This entry collects Young's modulus and minimum optical phonon frequency of 13 crystals of space group Pm. We calculated everything with MACE-MPA-0+D3(BJ), using MACE.

| crystal | Young's modulus (GPa) | min. optical phonon at Γ (cm⁻¹) |
|---|---|---|
| Hf2Se3S | 65.40 | 54.19 |
| MgZn2CdTe4 | 41.34 | 26.85 |
| HfSn3Se3S5 | 54.90 | 24.66 |
| Si2Ge3SnN8 | 173.15 | 87.75 |
| MgZn2CdS4 | 62.08 | 48.48 |
| AlIn7As2P6 | 72.18 | 40.75 |
| Zn4Te3Se | 54.31 | 35.31 |
| Bi3SbTe4Se2 | 45.16 | 42.07 |
| ZrHfTi2Se8 | 81.17 | 61.62 |
| MgZn2Sn3O6 | 67.61 | 54.17 |
| MgZn2CdSe4 | 48.84 | 32.17 |
| Ga2In2As3N | 68.99 | 46.69 |
| Ga2In6Te3Se5 | 33.68 | 15.70 |

Roughly speaking, minimum optical phonon frequency follows Young's modulus: a higher Young's modulus mostly goes with a higher minimum optical phonon frequency. HfSn3Se3S5 and Bi3SbTe4Se2 don't fit this. The Young's modulus of HfSn3Se3S5 is higher (54.90 GPa vs. 45.16 GPa), but its minimum optical phonon frequency of 24.66 cm⁻¹ is lower than the 42.07 cm⁻¹ of Bi3SbTe4Se2. Same story for AlIn7As2P6 versus Hf2Se3S. The Young's modulus of AlIn7As2P6 is higher, 72.18 GPa compared with 65.40 GPa, but its minimum optical phonon frequency is lower, at 40.75 cm⁻¹ against 54.19 cm⁻¹ for Hf2Se3S.

Keep in mind that these calculations say nothing about whether every crystal here can actually be made. Some exist only on paper.